For each of 6 films with (110) faces, the table shows the minimum direct gap, ionisation energy and electron affinity. These are calculated values (optB86b-vdW, VASP). Before the calculations, each structure was relaxed with r2SCAN.

| crystal | crystal structure | film | minimum direct gap (eV) | ionisation energy (eV) | electron affinity (eV) |
|---|---|---|---|---|---|
| InAs(110) | zinc blende | 8.6 Å | 0.8 | 5.018 | 4.249 |
| PaYO4(110) | I4_1/amd | 7.5 Å | 3.0 | 5.110 | 2.211 |
| ZnTe(110) | zinc blende | 8.6 Å | 1.7 | 5.316 | 3.578 |
| InAgSe2(110) | I-42d | 13.1 Å | 0.8 | 5.693 | 4.910 |
| Ge2N2O(110) | Cmc2_1 | 19.7 Å | 2.3 | 6.701 | 4.503 |
| PbO2(110) | rutile | 7.1 Å | 0.4 | 7.756 | 7.397 |

Ordering the crystals by rising electron affinity puts them roughly in order of falling minimum direct gap. Ge2N2O(110) and InAs(110) are an exception. Ge2N2O(110) has a larger electron affinity than InAs(110) (4.503 eV and 4.249 eV), but a larger minimum direct gap (2.3 eV and 0.8 eV). PaYO4(110) has the largest minimum direct gap in the table, at 3.0 eV. PbO2(110) has the smallest minimum direct gap, at 0.4 eV.